Computed band gap, effective electron mass and effective hole mass across crystals of space group P3m1

For this screening we calculated the band gap, effective electron mass and effective hole mass of 11 crystals of space group P3m1 using HSE06 as implemented in the unnamed plane-wave code, and the results are collected in the table. The geometries used here come from an earlier relaxation with r2SCAN.

```
crystal	band gap (eV)	electron mass (mₑ)	hole mass (mₑ)
CaTiN2	2.6	1.89	0.659
TiZnN2	2.2	1.66	0.413
GaAgO2	2.0	0.27	2.382
TiCdN2	1.7	0.32	0.408
Al6SbAs3P2	1.1	0.38	0.289
Al3SbAsP	1.1	0.33	0.258
B3SbAsP	1.1	0.31	0.243
AlGaSbP	0.9	0.19	0.189
GaB2P3	0.8	0.32	0.279
AlGa2InSb4	0.6	0.09	0.116
AlGaSbAs	0.4	0.08	0.173
```

CaTiN2 stands out with the largest effective electron mass in the table (1.89 mₑ), and AlGaSbAs has the smallest effective electron mass (0.08 mₑ). Crystals with a larger effective electron mass mostly have a larger band gap as well, though the trend is not strict.

Compare Al6SbAs3P2 with GaAgO2: the effective electron mass is larger for Al6SbAs3P2 (0.38 mₑ against 0.27 mₑ), while the band gap is smaller (1.1 eV against 2.0 eV). For the 3 entries that contain titanium, the mean effective electron mass comes to 1.29 mₑ, while the remaining crystals average 0.25 mₑ.